# Data on crystals of space group P4/mmm that contain fluorine: lattice parameter c, formation energy, volume per atom and band gap

Below are the lattice parameter c, formation energy, volume per atom and band gap of 7 crystals of space group P4/mmm that contain fluorine. All values come from WC calculations run in SIESTA.

| crystal | c (Å) | formation energy (eV/atom) | volume per atom (Å³) | band gap (eV) |
|---|---|---|---|---|
| SrCaF4 | 5.64 | −4.0742 | 14.7 | 6.934 |
| BaSrF4 | 6.01 | −4.0638 | 17.8 | 6.677 |
| SrMgF4 | 5.53 | −3.7029 | 13.1 | 5.712 |
| SrCdF4 | 5.61 | −3.1463 | 14.6 | 4.051 |
| VTeF2 | 5.40 | −1.8943 | 19.3 | 0.000 |
| NbTeF2 | 5.40 | −1.8554 | 22.1 | 0.000 |
| TaTeF2 | 5.35 | −1.7471 | 21.8 | 0.000 |

Where the volume per atom is larger, the formation energy is mostly higher too. The tendency does not hold for SrCaF4 and SrMgF4. Although the volume per atom of SrCaF4, 14.7 Å³, is larger than that of SrMgF4, 13.1 Å³, its formation energy of −4.0742 eV/atom is lower than the −3.7029 eV/atom of SrMgF4. Of all entries, NbTeF2 has the largest volume per atom (22.1 Å³) and SrMgF4 the smallest (13.1 Å³). The series VTeF2 19.3 Å³, NbTeF2 22.1 Å³, TaTeF2 21.8 Å³ shows no consistent rise or fall in the volume per atom down the group.